# Formation energy and elastic constant C11 of crystals of three elements

Table of formation energy and elastic constant C11 for 11 crystals of three elements. The calculations were done in UPET with PET-OMAD-S.

```json
[
  {"crystal": "TaW2N3 (R32)", "formation energy (eV/atom)": -0.68, "C11 (GPa)": 555.6},
  {"crystal": "TaRuN (P4/nmm)", "formation energy (eV/atom)": -0.73, "C11 (GPa)": 511.1},
  {"crystal": "TaNb5N6 (P-62m)", "formation energy (eV/atom)": -1.33, "C11 (GPa)": 509.3},
  {"crystal": "InAlN2 (P4/nmm)", "formation energy (eV/atom)": -0.44, "C11 (GPa)": 425.6},
  {"crystal": "Zr3Ge3N8 (R-3m)", "formation energy (eV/atom)": -0.75, "C11 (GPa)": 373.6},
  {"crystal": "RuWSi (half-Heusler)", "formation energy (eV/atom)": -0.11, "C11 (GPa)": 295.6},
  {"crystal": "Zr3Ge3N8 (R3)", "formation energy (eV/atom)": -0.75, "C11 (GPa)": 224.0},
  {"crystal": "GaInPt (half-Heusler)", "formation energy (eV/atom)": -0.47, "C11 (GPa)": 132.4},
  {"crystal": "BeHgS2 (R3m)", "formation energy (eV/atom)": -0.52, "C11 (GPa)": 96.9},
  {"crystal": "Mg3Cu3As4 (P-43m)", "formation energy (eV/atom)": -0.13, "C11 (GPa)": 84.2},
  {"crystal": "RbBiS2 (R-3m)", "formation energy (eV/atom)": -0.82, "C11 (GPa)": 73.4}
]
```

The formation energy of RuWSi is highest in the table at -0.11 eV/atom, while that of TaNb5N6 is lowest at -1.33 eV/atom. In this table, elastic constant C11 and formation energy don't show any clear relation. With elastic constant C11 values of 511.1 GPa and 509.3 GPa, TaRuN and TaNb5N6 are almost level, yet their formation energies differ clearly (-0.73 eV/atom against -1.33 eV/atom).